## Results for crystals that contain platinum, volume per atom and minimum direct gap

Below, the volume per atom and minimum direct gap of 11 crystals that contain platinum are shown. These values were obtained from PBE calculations in VASP.

```
crystal          structure  volume per atom (Å³)  minimum direct gap (eV)
Sr2PtSeO6             I4/m                12.961                     0.17
Li2Pt4BiAsO8          P4mm                13.198                     0.94
SrCaPt3O8              R3m                14.172                     0.88
PtPbF6                R-3m                14.399                     2.00
CaZnPt2F12             P-1                14.513                     2.20
K2PtH6               Fm-3m                15.394                     4.13
CaPtF6                 R-3                16.042                     2.51
TiPtSi        half-Heusler                17.089                     1.74
Ti3Pt3SiGe2           P3m1                17.619                     1.32
HfTiPt2S8             C2/m                20.889                     0.67
Cs2PtC2              P-3m1                30.151                     1.26
```

Of all entries, the minimum direct gap of K2PtH6 is largest (4.13 eV). That of Sr2PtSeO6 is smallest (0.17 eV). The minimum direct gap and the volume per atom are not related in any clear way here. It is known that PBE usually gives slightly larger volumes than measured. The densities are thus slightly too low.